# Shear modulus, maximum zone-centre phonon frequency without LO shift, Poisson's ratio and longitudinal speed of sound of crystals that contain silver

What follows is a table of shear modulus, maximum zone-centre phonon frequency without LO shift, Poisson's ratio and longitudinal speed of sound for 12 crystals that contain silver, computed with PET-OMAD-S in UPET.

| crystal | shear modulus (GPa) | max. phonon at Γ, no LO shift (cm⁻¹) | Poisson's ratio | longitudinal speed of sound (km/s) |
|---|---|---|---|---|
| Cu2AgPt (R-3m) | 56.78 | 234 | 0.344 | 4.3 |
| InAg6Au (P4/mmm) | 35.11 | 164 | 0.358 | 3.7 |
| InAg6Pb (P4/mmm) | 18.40 | 148 | 0.401 | 3.2 |
| TaAgW3 (Cm) | 75.39 | 190 | 0.358 | 4.4 |
| BaAgBi (P6_3/mmc) | 22.60 | 129 | 0.239 | 2.9 |
| MgAgSn (half-Heusler) | 18.46 | 196 | 0.361 | 3.7 |
| SrAgGe3 (I4mm) | 20.82 | 210 | 0.351 | 3.8 |
| Ag3AsS4 (I-42m) | 13.13 | 348 | 0.401 | 4.0 |
| Cu2Ag2TeSe (P4mm) | 6.81 | 161 | 0.455 | 3.1 |
| AgPtMo6 (Pm-3) | 90.60 | 231 | 0.340 | 5.6 |
| Na2InAgP2 (P-4m2) | 18.28 | 284 | 0.313 | 3.9 |
| KIn6Ag4 (P-6m2) | 19.59 | 150 | 0.332 | 3.2 |

On the whole, the longitudinal speed of sound goes up with the maximum zone-centre phonon frequency without LO shift: where the maximum zone-centre phonon frequency without LO shift is higher, the longitudinal speed of sound is mostly higher too. The tendency does not hold for Ag3AsS4 and AgPtMo6. Although Ag3AsS4 has a higher maximum zone-centre phonon frequency without LO shift (348 cm⁻¹ against 231 cm⁻¹), its longitudinal speed of sound (4.0 km/s) is lower than that of AgPtMo6 (5.6 km/s). With a maximum zone-centre phonon frequency without LO shift of 234 cm⁻¹, Cu2AgPt is very close to AgPtMo6 at 231 cm⁻¹. Even so, the longitudinal speed of sound of Cu2AgPt is 4.3 km/s, clearly apart from the 5.6 km/s of AgPtMo6. The maximum zone-centre phonon frequency without LO shift is highest for Ag3AsS4 (348 cm⁻¹) and lowest for BaAgBi (129 cm⁻¹).